For this numerical experiment the formation energy, minimum direct gap and lattice parameter b of 6 crystals of space group P2_1/c that contain chlorine were calculated with r2SCAN, using VASP, and the results are collected in the following table.

| crystal | formation energy (eV/atom) | minimum direct gap (eV) | b (Å) |
|---|---|---|---|
| Na3YCl6 | −2.3080 | 5.818 | 7.25 |
| K2SnCl6 | −1.7084 | 3.400 | 7.20 |
| K2TeCl6 | −1.4458 | 3.166 | 7.58 |
| K2TiCl6 | −2.0724 | 2.524 | 6.94 |
| RbAuCl4 | −1.1246 | 1.668 | 6.56 |
| KAuCl4 | −1.1090 | 1.628 | 6.39 |

The minimum direct gap and the lattice parameter b broadly rise together: crystals whose minimum direct gap is larger usually also have a larger lattice parameter b. An exception to the trend appears when Na3YCl6 is compared with K2TeCl6. The minimum direct gap of Na3YCl6, 5.818 eV, is larger than that of K2TeCl6, 3.166 eV, and still its lattice parameter b is smaller, 7.25 Å against 7.58 Å.